Below are 10 crystals of space group Imm2 with their formation energy and mean nearest-neighbour distance. The values were calculated with PET-OMat-S, using UPET.

| crystal | formation energy (eV/atom) | mean nearest-neighbour distance (Å) |
|---|---|---|
| Eu2MnCrAs4 | -0.684 | 2.696 |
| SrSi6N8 | -1.171 | 1.788 |
| CaSi6N8 | -1.140 | 1.770 |
| Al2GaAs3 | -0.430 | 2.483 |
| CoNiCu | 0.085 | 2.486 |
| BaSi6N8 | -1.181 | 1.797 |
| CaZrGa2Si2 | -0.361 | 2.567 |
| Sc3AlInN5 | -1.289 | 2.190 |
| TaMoN2 | -0.845 | 2.206 |
| InBiTeS2 | -0.241 | 2.643 |

The formation energy ranges from -1.289 eV/atom for Sc3AlInN5 to 0.085 eV/atom for CoNiCu. Crystals with a larger mean nearest-neighbour distance mostly have a higher formation energy as well, though not without exceptions. Compare Eu2MnCrAs4 with CoNiCu: mean nearest-neighbour distance 2.696 Å against 2.486 Å, formation energy -0.684 eV/atom against 0.085 eV/atom. The mean nearest-neighbour distance of Eu2MnCrAs4 is larger, and still its formation energy is lower. A further exception is Sc3AlInN5 compared with CaSi6N8. Sc3AlInN5 has the larger mean nearest-neighbour distance (2.190 Å versus 1.770 Å), while its formation energy of -1.289 eV/atom is lower than that of CaSi6N8, which is -1.140 eV/atom. Averaged over the 5 crystals that contain nitrogen, the formation energy is -1.125 eV/atom, against -0.326 eV/atom for the rest. With one element replaced by the next down its group, the formation energy falls throughout: CaSi6N8 -1.140 eV/atom, SrSi6N8 -1.171 eV/atom, BaSi6N8 -1.181 eV/atom. The calculations do not establish that all of these crystals can be made. A few of them exist only on paper.